## Densities of states near the Fermi level of crystals of space group P6_3/mmc

Calculations with PBEsol in FLEUR gave the densities of states near the Fermi level of 16 crystals of space group P6_3/mmc. The table below shows the results. The mean atomic mass was not computed in the calculations. It is derived from the formula.

| crystal | mean atomic mass (u) | DOS within 0.2 eV of the Fermi level (states/eV per atom) |
|---|---|---|
| Nb2SnC | 79.13 | 0.437 |
| NiPdGe | 79.25 | 0.601 |
| MoB2 | 39.19 | 0.206 |
| Ca2Sn | 66.29 | 0.123 |
| NbP | 61.94 | 0.496 |
| EuAuSb | 156.90 | 0.786 |
| WN | 98.92 | 0.309 |
| CuAu2 | 152.50 | 0.295 |
| NiRuGe | 77.46 | 0.836 |
| Cr2AlC | 35.75 | 0.809 |
| LuMg2 | 74.53 | 0.917 |
| ReC2 | 70.08 | 0.384 |
| CaNi2Si | 46.39 | 0.559 |
| EuAgSb | 127.20 | 1.252 |
| Sn | 118.71 | 0.051 |
| Mn3Ir | 89.26 | 1.065 |

These crystals show no clear trend in the density of states near the Fermi level with the mean atomic mass. The table holds 3 crystals that contain tin. The mean density of states near the Fermi level is 0.204 states/eV per atom for these and 0.655 states/eV per atom for the rest.